For 11 crystals of space group P6_3/mmc, the density, minimum optical phonon frequency and volume per atom were calculated with PBE in CP2K 2026.2 and collected in the table below.

| crystal | density (g/cm³) | min. optical phonon at Γ (cm⁻¹) | volume per atom (Å³) |
|---|---|---|---|
| C | 3.477 | 535.10 | 5.7 |
| P2Te | 3.911 | -68.81 | 26.8 |
| Ti3Al | 4.232 | 140.43 | 16.7 |
| RbYTe2 | 4.678 | 27.95 | 38.1 |
| Ba3BiP | 4.982 | -28.42 | 43.5 |
| Ba3BiN | 5.826 | 25.10 | 36.2 |
| AuCl | 6.375 | -65.94 | 30.3 |
| La2Sn | 6.623 | 56.38 | 33.1 |
| Hf2SN2 | 9.767 | 51.21 | 14.2 |
| WN2 | 12.237 | 121.65 | 9.6 |
| WMoN2 | 12.629 | 76.49 | 10.1 |

The minimum optical phonon frequency was highest for C and lowest for P2Te, with values of 535.10 cm⁻¹ and -68.81 cm⁻¹. Where the volume per atom was larger, the minimum optical phonon frequency was mostly lower. An example that did not follow was RbYTe2 against P2Te. The volume per atom was 38.1 Å³ for RbYTe2 and 26.8 Å³ for P2Te, yet the minimum optical phonon frequency of RbYTe2 (27.95 cm⁻¹) was higher than that of P2Te (-68.81 cm⁻¹).

A negative frequency in the phonon table stood for an imaginary one, which meant that the structure was not stable in this form.